### Maximum atomic spin moment and band gap of crystals that contain oxygen

We calculated the maximum atomic spin moment and band gap of 7 crystals that contain oxygen with MVS, using VASP 6.6.1. The results are shown in the table below. The atomic positions and cell shapes come from an earlier relaxation with HSE06. Unlike the other columns, the mean atomic mass needs no calculation of this kind. We can work it out from the formula alone.

```
crystal             mean atomic mass (u)  max. spin moment of an atom (μB)  band gap (eV)
RuPb2BiO6 (Fm-3m)                     82                               2.2           0.00
Ba2RuBiO6 (Fm-3m)                     68                               2.2           0.33
BaCaInRuO6 (F-43m)                    49                               2.1           1.10
Ca2RuBiO6 (Fm-3m)                     49                               2.3           0.00
BaCaGaRuO6 (F-43m)                    44                               2.0           0.82
BaCaAlRuO6 (F-43m)                    40                               2.0           0.61
BaCaRuBO6 (F-43m)                     39                               1.9           0.29
```

Of all the crystals in the table, Ca2RuBiO6 has the largest maximum atomic spin moment, at 2.3 μB, and BaCaRuBO6 has the smallest maximum atomic spin moment, at 1.9 μB. There is a tendency in the table: where the maximum atomic spin moment is larger, the mean atomic mass is usually higher as well. It is a tendency, not a strict law, so some crystals may not follow it. We can see an exception when we compare Ca2RuBiO6 with RuPb2BiO6. Ca2RuBiO6 has the larger maximum atomic spin moment (2.3 μB against 2.2 μB), and yet its mean atomic mass of 49 u is lower than the 82 u of RuPb2BiO6.